For this table we calculated the maximum zone-centre phonon frequency without LO shift and shear modulus of 18 crystals of space group P2_1, using SevenNet-l3i5 as implemented in SevenNet. No calculation was needed for the mean atomic mass, because it is set by the formula of each crystal.

| crystal | max. phonon at Γ, no LO shift (cm⁻¹) | shear modulus (GPa) | mean atomic mass (u) |
|---|---|---|---|
| Al2NiRu | 357.12 | 50.26 | 53.43 |
| Ir2SiGe | 464.31 | 30.17 | 121.29 |
| LuNbO4 | 741.61 | 77.45 | 55.31 |
| NiRuGe2 | 279.71 | 37.92 | 76.26 |
| SiGeP2O | 750.80 | 21.07 | 35.73 |
| MnFeGe2 | 275.02 | 50.72 | 64.01 |
| GaCo2As | 301.53 | 41.22 | 65.63 |
| Ru4Si3Ge | 436.32 | 56.19 | 70.15 |
| YAlInN3 | 685.78 | 51.43 | 45.45 |
| PdRuSi2 | 339.04 | 44.39 | 65.91 |
| AlGaInN3 | 670.92 | 80.16 | 42.26 |
| NbAlO4 | 783.54 | 86.73 | 30.65 |
| Cr2AlAs | 363.27 | 58.30 | 51.47 |
| YScAlN3 | 691.10 | 48.72 | 33.81 |
| Ni4Si3Ge | 373.16 | 27.54 | 48.96 |
| ScNbO4 | 759.73 | 83.86 | 33.64 |
| SnSiO4 | 1054.70 | 13.98 | 35.13 |
| MnReGe2 | 300.68 | 57.03 | 96.60 |

Of all entries, SnSiO4 has the lowest shear modulus and NbAlO4 the highest, at 13.98 GPa and 86.73 GPa respectively. We see no clear connection between mean atomic mass and shear modulus across these crystals. Grouping the rows helps here: the crystals that contain niobium, 3 in all, have a mean shear modulus of 82.68 GPa, and the others have a mean of 44.61 GPa. These calculations cover properties, not whether a crystal can be made, and some of the crystals listed are purely hypothetical.